The table below lists the change in volume per atom and distance to the site's neighbours of 6 point defects in crystals that contain tungsten, all calculated with PET-OMat-S in UPET 0.3.1.

| crystal | crystal structure | defect | change in volume (%) | mean distance to neighbours (Å) |
|---|---|---|---|---|
| NbW2MoSi8 | Cmmm | 12.5% Ga | 1.7 | 2.684 |
| W2B | I4/mcm | 25% Re, −2% biaxial strain in the (001) plane | −0.9 | 2.747 |
| WMo4 | C2/m | 3.57% Ta | 0.4 | 2.766 |
| Al5CuWMo | P4/mmm | Cr-doped, cell of 32 atoms | −0.5 | 2.778 |
| Al5W | P6_322 | In-doped, cell of 36 atoms | 1.4 | 2.856 |
| ZrW2 | cubic Laves | 25% Sc | −0.2 | 3.207 |

We see no clear connection between the distance to the site's neighbours and the change in volume per atom here.